Calculated degree of spin polarisation near the Fermi level and lattice parameter c of 7 crystals of space group R-3 (rev-vdW-DF2, VASP 6.6.1). The mean atomic mass requires no calculation, only the formula.

\begin{tabular}{lrrr}
\hline
crystal & mean atomic mass (u) & degree of spin polarisation (\%) & c (Å) \\
\hline
MnPSe3 & 64.56 & 52.23 & 19.639 \\
VCl3 & 39.32 & 100.00 & 17.178 \\
TiCl3 & 38.55 & 99.87 & 17.465 \\
NiPSe3 & 65.32 & 5.05 & 19.148 \\
MnPTe3 & 93.74 & 55.78 & 17.944 \\
FeBr3 & 73.89 & 5.63 & 18.331 \\
ReCl6 & 56.99 & 69.69 & 16.239 \\
\hline
\end{tabular}

The degree of spin polarisation near the Fermi level is highest for VCl3 (100.00 %) and lowest for NiPSe3 (5.05 %). Crystals with a larger lattice parameter c mostly have a lower degree of spin polarisation near the Fermi level. MnPSe3 is an exception: its lattice parameter c is larger than that of NiPSe3 (19.639 Å against 19.148 Å), yet its degree of spin polarisation near the Fermi level is higher (52.23 % against 5.05 %).